Table of ionisation energy, band gap and mean nearest-neighbour distance for films that contain cadmium

Using VASP and PBE, we obtained the ionisation energy, band gap and mean nearest-neighbour distance of 10 films that contain cadmium, listed in the table that follows.

```
crystal            crystal structure                     film  ionisation energy (eV)  band gap (eV)  mean nearest-neighbour distance (Å)
CdF2(111)                   fluorite                    9.5 Å                   8.287           3.07                                2.379
MgCdSeS(11-20)                  P3m1                    4.2 Å                   6.263           2.72                                2.449
MgCdSe2(11-20)                  P3m1                    4.3 Å                   6.185           2.58                                2.547
Cd2SeS(11-20)                   P3m1                    4.3 Å                   6.034           2.24                                2.517
Cd5TeSe4(100)                  I-4m2                    6.7 Å                   5.412           1.24                                2.660
Cd2AgAuSb2(11-20)                R3m                    4.7 Å                   4.828           1.23                                2.781
CdTe(10-10)                        –  12 Å, Te at the surface                   5.315           1.19                                2.817
Cd3Te2S(10-10)                     –   12 Å, S at the surface                   5.531           0.96                                2.684
Mg3CdO4(010)                    C2/m                    7.7 Å                   4.605           0.83                                2.076
BaCd2Sb2(11-20)                P-3m1                    9.7 Å                   3.792           0.65                                3.005
```

The ionisation energy ranges from 3.792 eV for BaCd2Sb2(11-20) to 8.287 eV for CdF2(111). Crystals with a higher ionisation energy tend to have a larger band gap as well, though not necessarily without exceptions. One exception is given by Cd3Te2S(10-10) and Cd2AgAuSb2(11-20): the ionisation energy is higher for Cd3Te2S(10-10) (5.531 eV) than for Cd2AgAuSb2(11-20) (4.828 eV), while the band gap is smaller for Cd3Te2S(10-10) (0.96 eV) than for Cd2AgAuSb2(11-20) (1.23 eV).